# Calculated density of states near the Fermi level, Poisson's ratio and transverse speed of sound of crystals of space group Pmm2 that contain carbon

The table lists density of states near the Fermi level, Poisson's ratio and transverse speed of sound for 6 crystals of space group Pmm2 that contain carbon, calculated with r2SCAN in the unnamed plane-wave code.

| crystal | DOS within 0.2 eV of the Fermi level (states/eV per atom) | Poisson's ratio | transverse speed of sound (km/s) |
|---|---|---|---|
| RuW2MoC4 | 0.4 | 0.232 | 4.47 |
| VW2MoC4 | 0.4 | 0.238 | 4.45 |
| VWC2 | 0.7 | 0.258 | 4.23 |
| TaW2MoC4 | 0.3 | 0.232 | 4.20 |
| TaNbCN | 0.5 | 0.246 | 4.14 |
| TiWC2 | 0.7 | 0.295 | 3.67 |

The data show a tendency for Poisson's ratio to increase with density of states near the Fermi level: entries with a higher density of states near the Fermi level mostly have a higher Poisson's ratio. Of the crystals listed, 3 contain molybdenum. Their mean density of states near the Fermi level is 0.4 states/eV per atom, against 0.6 states/eV per atom for the others.